## Crystals that contain carbon compared by mean nearest-neighbour distance and maximum zone-centre phonon frequency without LO shift

The table below lists the mean nearest-neighbour distance and maximum zone-centre phonon frequency without LO shift of 17 crystals that contain carbon. All values were calculated with PET-OMat-S in UPET 0.3.1.

```json
[
  {"crystal": "La4C2N5 (C2/m)", "mean nearest-neighbour distance (Å)": 1.92, "max. phonon at Γ, no LO shift (cm⁻¹)": 1100.61},
  {"crystal": "NbSi5Ge3C3 (P3m1)", "mean nearest-neighbour distance (Å)": 2.17, "max. phonon at Γ, no LO shift (cm⁻¹)": 843.31},
  {"crystal": "Si7Ge3SnC5 (Pm)", "mean nearest-neighbour distance (Å)": 2.03, "max. phonon at Γ, no LO shift (cm⁻¹)": 752.08},
  {"crystal": "NbV3C4 (Cmmm)", "mean nearest-neighbour distance (Å)": 2.10, "max. phonon at Γ, no LO shift (cm⁻¹)": 741.83},
  {"crystal": "Si3Sn2C (P3m1)", "mean nearest-neighbour distance (Å)": 2.23, "max. phonon at Γ, no LO shift (cm⁻¹)": 680.87},
  {"crystal": "Cr4AlSnC2 (P-6m2)", "mean nearest-neighbour distance (Å)": 2.18, "max. phonon at Γ, no LO shift (cm⁻¹)": 636.15},
  {"crystal": "Ti3CN (R3m)", "mean nearest-neighbour distance (Å)": 2.09, "max. phonon at Γ, no LO shift (cm⁻¹)": 630.12},
  {"crystal": "HfNbCN (I4_1md)", "mean nearest-neighbour distance (Å)": 2.24, "max. phonon at Γ, no LO shift (cm⁻¹)": 609.17},
  {"crystal": "VGeSnC (P-4m2)", "mean nearest-neighbour distance (Å)": 2.23, "max. phonon at Γ, no LO shift (cm⁻¹)": 601.83},
  {"crystal": "Hf3Al2Pb3C2 (P-4m2)", "mean nearest-neighbour distance (Å)": 2.49, "max. phonon at Γ, no LO shift (cm⁻¹)": 591.35},
  {"crystal": "Hf3Nb3CN5 (P4mm)", "mean nearest-neighbour distance (Å)": 2.21, "max. phonon at Γ, no LO shift (cm⁻¹)": 580.52},
  {"crystal": "LuIn3C3 (P6_3/mmc)", "mean nearest-neighbour distance (Å)": 2.32, "max. phonon at Γ, no LO shift (cm⁻¹)": 574.42},
  {"crystal": "VIn2CS (P-6m2)", "mean nearest-neighbour distance (Å)": 2.45, "max. phonon at Γ, no LO shift (cm⁻¹)": 535.35},
  {"crystal": "Co4BC (I422)", "mean nearest-neighbour distance (Å)": 2.10, "max. phonon at Γ, no LO shift (cm⁻¹)": 528.27},
  {"crystal": "Si3Ge5Pb3C (P3m1)", "mean nearest-neighbour distance (Å)": 2.43, "max. phonon at Γ, no LO shift (cm⁻¹)": 441.25},
  {"crystal": "Ti2Fe4SnC (P4/mmm)", "mean nearest-neighbour distance (Å)": 2.45, "max. phonon at Γ, no LO shift (cm⁻¹)": 364.91},
  {"crystal": "Y3InC (Pm-3m)", "mean nearest-neighbour distance (Å)": 2.66, "max. phonon at Γ, no LO shift (cm⁻¹)": 316.91}
]
```

Of all the crystals listed, Y3InC has the largest mean nearest-neighbour distance, at 2.66 Å. The smallest value belongs to La4C2N5, at 1.92 Å. The maximum zone-centre phonon frequency without LO shift and the mean nearest-neighbour distance tend to move in opposite directions here: a higher maximum zone-centre phonon frequency without LO shift usually comes with a smaller mean nearest-neighbour distance. The trend does not hold for HfNbCN and Co4BC. The maximum zone-centre phonon frequency without LO shift is 609.17 cm⁻¹ for HfNbCN and 528.27 cm⁻¹ for Co4BC, while the mean nearest-neighbour distance is 2.24 Å and 2.10 Å respectively, so the mean nearest-neighbour distance of HfNbCN is larger. NbSi5Ge3C3 and Ti3CN do not follow the tendency either. Although the maximum zone-centre phonon frequency without LO shift of NbSi5Ge3C3 is higher (843.31 cm⁻¹ versus 630.12 cm⁻¹), NbSi5Ge3C3 has a mean nearest-neighbour distance that is larger than that of Ti3CN, 2.17 Å versus 2.09 Å.